# Volume per atom, longitudinal speed of sound and transverse speed of sound in a set of crystals of space group Pmmm

For this report, the volume per atom, longitudinal speed of sound and transverse speed of sound of 8 crystals of space group Pmmm were calculated with PET-OMAD-S using UPET 0.3.1, and the results are collected in the following table. It should be said that the mean atomic mass does not come from the calculations but simply from the formula of each crystal. It should be kept in mind that calculations of this kind do not show whether all of these crystals can actually be made, and some of them exist only on paper.

| crystal | volume per atom (Å³) | longitudinal speed of sound (km/s) | mean atomic mass (u) | transverse speed of sound (km/s) |
|---|---|---|---|---|
| YVB4 | 9.68 | 8.61 | 31 | 5.286 |
| Al5Cu | 15.17 | 5.95 | 33 | 2.898 |
| PdIr | 14.24 | 4.96 | 149 | 2.665 |
| ZnGaCu | 15.46 | 4.35 | 66 | 2.187 |
| Sn3Pb3Te5S | 31.11 | 3.13 | 137 | 1.714 |
| CsGeI2Cl | 36.01 | 2.76 | 99 | 1.515 |
| CsSnI2Cl | 40.47 | 2.41 | 108 | 1.183 |
| CsPbI2Cl | 42.07 | 2.13 | 126 | 0.938 |

- The transverse speed of sound ranges from 0.938 km/s for CsPbI2Cl, which has the lowest transverse speed of sound, up to 5.286 km/s for YVB4, which has the highest transverse speed of sound.
- Sorting the table by longitudinal speed of sound gives the same order of crystals as sorting it by transverse speed of sound, and this holds for every crystal.
- In the series CsGeI2Cl 1.515 km/s, CsSnI2Cl 1.183 km/s, CsPbI2Cl 0.938 km/s, only one element changes as it moves down a group of the periodic table, and the transverse speed of sound falls at each step.